## Table of net spin moment per atom and band gap on the k-point mesh for crystals that contain sodium

This page collects the net spin moment per atom and band gap on the k-point mesh of 6 crystals that contain sodium, as calculated with r2SCAN in VASP. Before these calculations, all structures had been relaxed using PBE+U. Zero stands for any gap under 0.1 eV. Unlike the other columns, the mean atomic mass comes straight from the formula rather than from the calculations.

| crystal | structure | net moment per atom (μB) | gap on the k-point mesh (eV) | mean atomic mass (u) |
|---|---|---|---|---|
| KNaCoF4 | P4/mmm | 0.0 | 0.0 | 28.1 |
| NaLi2V6O12 | P-3 | 0.4 | 0.0 | 25.5 |
| Na3V2SbO6 | C2/m | 0.0 | 0.5 | 32.4 |
| K2NaVO3 | P4_2/mnm | 0.0 | 1.2 | 28.6 |
| K2NaFeF6 | Fm-3m | 0.5 | 2.8 | 27.1 |
| NaCrNiF6 | P4_2nm | 0.6 | 3.1 | 27.5 |

- Of the crystals in the table, 3 contain vanadium. Their mean net spin moment per atom is 0.1 μB, while that of the others is 0.4 μB.
- Crystals with a larger net spin moment per atom mostly show a lower mean atomic mass, with some exceptions.
- One exception is NaCrNiF6 against NaLi2V6O12: NaCrNiF6 has the larger net spin moment per atom (0.6 μB against 0.4 μB), yet its mean atomic mass is higher, at 27.5 u compared with 25.5 u.